Crystals of space group Cc and their calculated Debye temperature and density

The following table summarizes the Debye temperature and density calculated for 9 crystals of space group Cc, where every calculation used r2SCAN in the unnamed plane-wave code.

```
crystal	elastic Debye temperature (K)	density (g/cm³)
Ag2HgSnTe3S	152.41	6.3
CdAg2SnTe3S	161.73	5.7
InCuSeS	258.52	5.3
CdSnAsP	260.02	5.2
MgAg2SnTe3S	169.93	5.2
ZnSnAsP	321.79	5.0
Sc4Ga2Ge3O15	563.05	4.4
NaH3SeO5	317.89	2.7
NaH3SO5	380.84	2.2
```

In general, a higher density goes along with a lower Debye temperature in this set. Not all pairs follow the trend. For InCuSeS, the density is higher than for MgAg2SnTe3S (5.3 g/cm³ against 5.2 g/cm³), while the Debye temperature of InCuSeS (258.52 K) is higher than that of MgAg2SnTe3S (169.93 K). The density is highest for Ag2HgSnTe3S (6.3 g/cm³) and lowest for NaH3SO5 (2.2 g/cm³).